The table lists the density, mean nearest-neighbour distance and formation energy of 8 crystals of space group P-3m1, calculated with PET-MAD-S 1.6+D3(BJ) in UPET.

```
crystal	density (g/cm³)	mean nearest-neighbour distance (Å)	formation energy (eV/atom)
Na2PdC2	3.38	1.9314	-0.04
Rb4TiPtF12	4.77	2.1342	-3.01
Ca2PbF6	5.05	2.3585	-3.72
Sr2CaF6	4.01	2.4114	-4.30
W2TeS3	8.34	2.4648	-0.72
Rb4TiPtCl12	3.50	2.5886	-1.84
Rb4TiPtBr12	4.55	2.7444	-1.62
Mg6Te5Se	4.83	2.9038	-1.08
```

Of all entries, Na2PdC2 reaches the highest formation energy with -0.04 eV/atom, while Sr2CaF6 stays at -4.30 eV/atom, the lowest value listed. Knowing the formation energy of a crystal in this table says little about its mean nearest-neighbour distance. Going down the group, the formation energy rises at each step: Rb4TiPtF12 -3.01 eV/atom, Rb4TiPtCl12 -1.84 eV/atom, Rb4TiPtBr12 -1.62 eV/atom.